For 8 crystals of space group R3m that contain oxygen, we calculated the density and mean nearest-neighbour distance using rVV10 as implemented in the unnamed code, and the results are collected here. The mean atomic mass is set by the formula, not by the calculations.

| crystal | density (g/cm³) | mean nearest-neighbour distance (Å) | mean atomic mass (u) |
|---|---|---|---|
| WO2 | 10.213 | 2.0662 | 71.9 |
| Zn3GeO4 | 5.356 | 2.0129 | 41.6 |
| MoO2 | 6.137 | 2.0549 | 42.6 |
| NbO2 | 5.489 | 2.0978 | 41.6 |
| SeCO | 2.659 | 1.3553 | 35.7 |
| CrO2 | 4.757 | 1.9182 | 28.0 |
| TeCO | 3.284 | 1.4300 | 51.9 |
| TiO2 | 3.816 | 2.0199 | 26.6 |

As a general tendency, the density is higher in crystals whose mean nearest-neighbour distance is larger. An exception appears for NbO2 and WO2, where NbO2 has the larger mean nearest-neighbour distance (2.0978 Å against 2.0662 Å) but a lower density (5.489 g/cm³ against 10.213 g/cm³). The series CrO2 4.757 g/cm³, MoO2 6.137 g/cm³, WO2 10.213 g/cm³ shows a density that increases at every step down the group.